This table reports the mean nearest-neighbour distance and net spin moment per atom of 14 crystals of space group P4/mmm, calculated with PBE using Quantum ESPRESSO.

```
crystal     mean nearest-neighbour distance (Å)  net moment per atom (μB)
Ca2Mn2N                                   2.390                      0.00
La2AlCoO6                                 2.065                      0.02
KCoF3                                     2.214                      0.00
MnFe2CoNi8                                2.494                      1.31
Co2NiPt                                   2.566                      1.20
FePd                                      2.691                      1.67
Mn2CdNi                                   2.631                      2.06
Sr2NbRuO6                                 2.137                      0.12
Ba2TaMnO6                                 2.161                      0.40
FeCo2Ni                                   2.494                      1.64
Al2CoPt                                   2.546                      0.19
LaYFe2O6                                  2.067                      0.58
LaFeSO2                                   2.223                      0.67
MnFeCo6                                   2.497                      1.85
```

On average, crystals that contain nickel (4 of them) show a net spin moment per atom of 1.55 μB, and the others one of 0.55 μB. Crystals with a larger net spin moment per atom tend to have a larger mean nearest-neighbour distance as well. Compared with Ca2Mn2N, LaYFe2O6 has a larger net spin moment per atom (0.58 μB vs. 0.00 μB) and still a smaller mean nearest-neighbour distance (2.067 Å vs. 2.390 Å), contrary to the trend.